Point defects in crystals that contain carbon: calculated maximum gap near the Fermi level and change in volume per atom

Using VASP at the PBEsol level, we have calculated the maximum gap near the Fermi level and change in volume per atom of 12 point defects in crystals that contain carbon. The results are collected in the table below.

| crystal | crystal structure | defect | max. gap near the Fermi level (eV) | change in volume (%) |
|---|---|---|---|---|
| SiC | P6_3mc | 4.17% As | 0.29 | 3.1 |
| Si4SnC5 | P3m1 | 20% N | 0.29 | −1.3 |
| Na2PdC2 | P-3m1 | P-doped, cell of 30 atoms | 0.52 | 3.8 |
| SiSnC2 | P3m1 | P-doped, cell of 32 atoms | 0.67 | −0.5 |
| GeC | P6_3mc | 6.25% N, −2% biaxial strain in the (0001) plane | 0.93 | 0.1 |
| Si3Sn2C5 | R3m | Ga-doped, cell of 30 atoms | 1.02 | 1.0 |
| Si4GeC5 | I-4 | Ga-doped, cell of 40 atoms | 1.38 | 0.2 |
| MgAl2C2 | P-3m1 | 8.33% P | 1.56 | 4.5 |
| AlAuC2N4 | C2/m | 25% B | 2.05 | −3.0 |
| Si5SnC6 | R3 | 5% Sb | 2.13 | 2.0 |
| ZnCdC2O6 | R-3 | 12.5% Ga | 2.90 | 2.9 |
| KCSN | Pbcm | 12.5% Ca | 3.39 | −3.6 |

Averaged over the 6 crystals that contain silicon, the maximum gap near the Fermi level is 0.96 eV. For the other crystals the mean is 1.89 eV. The change in volume per atom and the maximum gap near the Fermi level do not appear to be related in any systematic way here.